**Maximum atomic spin moment, substitution energy and gap between filled and empty levels of nitrogen-doped crystals**

The table below gives maximum atomic spin moment, substitution energy and gap between filled and empty levels for 8 nitrogen-doped crystals. All values were obtained from PBEsol calculations carried out in Quantum ESPRESSO.

```
crystal    crystal structure                     defect  max. spin moment of an atom (μB)  substitution energy (eV)  gap between filled and empty levels (eV)
MgO                rock salt  N-doped, cell of 32 atoms                              0.53                       6.0                                      0.00
Ca3SiO5                  R3m  N-doped, cell of 27 atoms                              0.45                       5.5                                      0.00
LiTaO3                  Cmcm  N-doped, cell of 30 atoms                              0.52                       5.3                                      0.72
BaSrTi2O6               I4mm  N-doped, cell of 40 atoms                              0.50                       5.2                                      0.12
TiO2                P4_2/mnm  N-doped, cell of 24 atoms                              0.51                       5.0                                      0.44
Ta2O5                   C2/m  N-doped, cell of 28 atoms                              0.55                       4.9                                      1.00
AlInCu2O4               P2/m  N-doped, cell of 32 atoms                              0.13                       3.8                                      0.00
TiSiC2                  P3m1  N-doped, cell of 48 atoms                              0.08                      -1.5                                      0.00
```

In general, the maximum atomic spin moment is larger where the gap between filled and empty levels is larger, with some exceptions. Compared with N-doped MgO, N-doped BaSrTi2O6 has a larger gap between filled and empty levels (0.12 eV versus 0.00 eV) but a maximum atomic spin moment that is smaller (0.50 μB versus 0.53 μB), contrary to the general tendency.

The defects are neutral, and their energies are given for atoms exchanged with the pure elements.